The following table gives the distance to the site's neighbours and change in volume per atom of 10 point defects in crystals that contain titanium, as calculated with PET-OMAD-S in UPET 0.3.1.

```json
[
  {"crystal": "SrTiO3", "crystal structure": "Imma", "defect": "8.33% F", "mean distance to neighbours (Å)": 2.1130, "change in volume (%)": 1.12},
  {"crystal": "Ti2CuS4", "crystal structure": "spinel", "defect": "6.25% Cl", "mean distance to neighbours (Å)": 2.5365, "change in volume (%)": 0.55},
  {"crystal": "Hf3Ti2N5", "crystal structure": "Immm", "defect": "20% C", "mean distance to neighbours (Å)": 2.1726, "change in volume (%)": 1.36},
  {"crystal": "TiNiSi2", "crystal structure": "Pmn2_1", "defect": "25% Hf", "mean distance to neighbours (Å)": 2.7526, "change in volume (%)": 2.49},
  {"crystal": "Zr3HfTiN5", "crystal structure": "R3m", "defect": "Mo-doped, cell of 40 atoms", "mean distance to neighbours (Å)": 2.2367, "change in volume (%)": -0.69},
  {"crystal": "TiBeCo2", "crystal structure": "Heusler", "defect": "12.5% W", "mean distance to neighbours (Å)": 2.3938, "change in volume (%)": 0.70},
  {"crystal": "TiAl4Cu", "crystal structure": "I4/mmm", "defect": "25% Ge", "mean distance to neighbours (Å)": 2.6319, "change in volume (%)": -2.25},
  {"crystal": "Ti2Pd3", "crystal structure": "Cmcm", "defect": "16.7% Ag", "mean distance to neighbours (Å)": 2.8392, "change in volume (%)": 1.94},
  {"crystal": "Ti3GeC2", "crystal structure": "P6_3/mmc", "defect": "25% B", "mean distance to neighbours (Å)": 2.2009, "change in volume (%)": 2.10},
  {"crystal": "TiTaNb2C4", "crystal structure": "P2/m", "defect": "12.5% Hf", "mean distance to neighbours (Å)": 2.2406, "change in volume (%)": 0.68}
]
```

The values in the table gave no indication that the change in volume per atom depended on the distance to the site's neighbours in a systematic way.